Bulk modulus, elastic constant C11 and Debye temperature of crystals of space group Pm-3m

Below are 21 crystals of space group Pm-3m. Their bulk modulus, elastic constant C11 and Debye temperature were calculated using PET-MAD-S 1.6 as implemented in UPET.

| crystal | bulk modulus (GPa) | C11 (GPa) | elastic Debye temperature (K) |
|---|---|---|---|
| Ti4C3N | 255.11 | 530.94 | 921.21 |
| Ti3TaC4 | 246.54 | 539.46 | 735.18 |
| Hf4C3N | 222.10 | 517.38 | 526.59 |
| Zr4C3N | 212.81 | 471.42 | 689.04 |
| V4N | 208.85 | 240.47 | 184.94 |
| In4CN3 | 174.47 | 270.03 | 466.78 |
| Lu4PN3 | 140.78 | 332.99 | 458.71 |
| Sc3CdC | 91.89 | 201.95 | 501.79 |
| Y3GaP4 | 81.69 | 188.13 | 381.07 |
| Mg3GaN | 73.28 | 115.88 | 505.98 |
| Lu4Sb3P | 72.49 | 183.67 | 279.31 |
| Ba3CdF8 | 66.82 | 107.79 | 259.83 |
| La3AlN | 64.95 | 126.44 | 304.97 |
| Ca3GeSe4 | 51.52 | 117.58 | 318.64 |
| La3ScN | 47.83 | 78.04 | 218.15 |
| Mg3GaP | 45.34 | 96.70 | 331.62 |
| Ca3AsF3 | 44.99 | 102.97 | 410.75 |
| Ca3AsCl3 | 39.28 | 92.88 | 355.68 |
| Mg3GaAs | 37.57 | 87.33 | 260.17 |
| Ca3AsBr3 | 35.77 | 86.48 | 284.73 |
| Ca3AsI3 | 31.48 | 74.03 | 229.98 |

On the whole, the elastic constant C11 is higher where the bulk modulus is higher. Compare La3ScN and Ca3AsCl3: 47.83 GPa against 39.28 GPa for the bulk modulus, but 78.04 GPa against 92.88 GPa for the elastic constant C11, so the elastic constant C11 of La3ScN is lower despite its higher bulk modulus. Averaged over the 6 crystals that contain carbon, the elastic constant C11 is 421.86 GPa. For the others it is 135.43 GPa.